This table gathers calculated mean nearest-neighbour distance and density for 9 crystals that contain nickel. The calculations were done in UPET with PET-MAD-S 1.6+D3(BJ). The column with the mean atomic mass needs no calculation, since the formula fixes it.

```json
[
  {"crystal": "YNiSb", "structure": "half-Heusler", "mean atomic mass (u)": 89.79, "mean nearest-neighbour distance (Å)": 2.723, "density (g/cm³)": 7.191},
  {"crystal": "LuY2Ni3Sb3", "structure": "P3m1", "mean atomic mass (u)": 99.35, "mean nearest-neighbour distance (Å)": 2.684, "density (g/cm³)": 8.091},
  {"crystal": "ZrHfNi2Sn2", "structure": "R3m", "mean atomic mass (u)": 104.09, "mean nearest-neighbour distance (Å)": 2.613, "density (g/cm³)": 9.327},
  {"crystal": "Ta2NiS5", "structure": "Cmcm", "mean atomic mass (u)": 72.61, "mean nearest-neighbour distance (Å)": 2.334, "density (g/cm³)": 6.142},
  {"crystal": "NiSi3P4", "structure": "I-42m", "mean atomic mass (u)": 33.36, "mean nearest-neighbour distance (Å)": 2.182, "density (g/cm³)": 3.261},
  {"crystal": "Cs2NiF6", "structure": "Fm-3m", "mean atomic mass (u)": 48.72, "mean nearest-neighbour distance (Å)": 2.085, "density (g/cm³)": 4.251},
  {"crystal": "La2CdNiO6", "structure": "R-3", "mean atomic mass (u)": 54.49, "mean nearest-neighbour distance (Å)": 2.015, "density (g/cm³)": 7.278},
  {"crystal": "NiO2", "structure": "CdI2 type", "mean atomic mass (u)": 30.23, "mean nearest-neighbour distance (Å)": 1.857, "density (g/cm³)": 5.048},
  {"crystal": "NiO2", "structure": "P-3m1", "mean atomic mass (u)": 30.23, "mean nearest-neighbour distance (Å)": 1.857, "density (g/cm³)": 5.049}
]
```

Crystals with a higher density mostly have a higher mean atomic mass as well. NiO2 (P-3m1) and Cs2NiF6 go against this. Although NiO2 (P-3m1) has the higher density of the two, 5.049 g/cm³ against 4.251 g/cm³, its mean atomic mass is lower, 30.23 u against 48.72 u. The atoms of Cs2NiF6 are heavier on average, yet each takes up 19.03 Å³, compared with 9.94 Å³ for NiO2 (P-3m1). Density is the mean atomic mass divided by the volume per atom, and here the difference in volume is large enough to make Cs2NiF6 the less dense crystal. With densities of 7.191 g/cm³ and 7.278 g/cm³, YNiSb and La2CdNiO6 are nearly alike in this respect, yet the mean atomic mass of YNiSb is 89.79 u and that of La2CdNiO6 is 54.49 u.